### Crystals of space group C2/m and their volume per atom and density

Below you will find 14 crystals of space group C2/m. Their volume per atom and density were computed with SevenNet-l3i5 in SevenNet 0.13.0.

| crystal | volume per atom (Å³) | density (g/cm³) |
|---|---|---|
| CsRbLi4Cl6 | 24.6 | 2.582 |
| Y6AlN7 | 14.1 | 5.538 |
| ScAlBi2O6 | 12.8 | 7.573 |
| CdNi3O4 | 10.4 | 7.052 |
| Al3In5N8 | 11.4 | 6.987 |
| Sc3AlN4 | 10.9 | 4.163 |
| CaLaPd4As4 | 19.7 | 7.611 |
| Hf4CdPd | 20.8 | 12.437 |
| Mn3As2 | 14.1 | 7.386 |
| HfTiO4 | 13.5 | 5.967 |
| Y3InN4 | 14.4 | 6.292 |
| Y4PClO4 | 17.5 | 4.600 |
| Fe3Co2Pd5 | 13.7 | 9.914 |
| MgGeO3 | 10.6 | 4.546 |

We do not see any clear link between volume per atom and density for these crystals. Density is the mean atomic mass divided by the volume per atom. With the mass in u and the volume in Å³, multiplying by 1.6605 gives the density in g/cm³. CsRbLi4Cl6 comes out on top in volume per atom, at 24.6 Å³, while CdNi3O4 sits at the bottom with 10.4 Å³. Taking only the 3 crystals that contain palladium, the mean volume per atom comes to 18.1 Å³. The rest of the table gives 14.0 Å³.